Below are 6 films that contain carbon with their ionisation energy, electron affinity and minimum direct gap, all calculated with HSE06@PBE using GPAW 26.7.0. The structures had been relaxed beforehand with a different method, r2SCAN.

| crystal | crystal structure | film | ionisation energy (eV) | electron affinity (eV) | minimum direct gap (eV) |
|---|---|---|---|---|---|
| NaCNO(11-20) | R3m | 5.2 Å | 6.981 | 1.29 | 5.69 |
| KCSN(010) | Pbcm | 16.4 Å | 6.630 | 1.29 | 5.34 |
| KSeCN(010) | Pbcm | 13.4 Å | 6.215 | 1.57 | 4.66 |
| SrC2(110) | I4/mmm | 5.8 Å | 5.535 | 2.27 | 3.81 |
| CaC2(110) | I4/mmm | 8.1 Å | 5.801 | 2.90 | 3.34 |
| Si2GeC5(010) | Cm | 6.0 Å | 5.607 | 4.46 | 1.28 |

The minimum direct gap ranges from 1.28 eV for Si2GeC5(010) to 5.69 eV for NaCNO(11-20). Where the electron affinity is larger, the minimum direct gap tends to be smaller. For the 3 crystals that contain nitrogen, the mean minimum direct gap is 5.23 eV. For the rest it is 2.81 eV.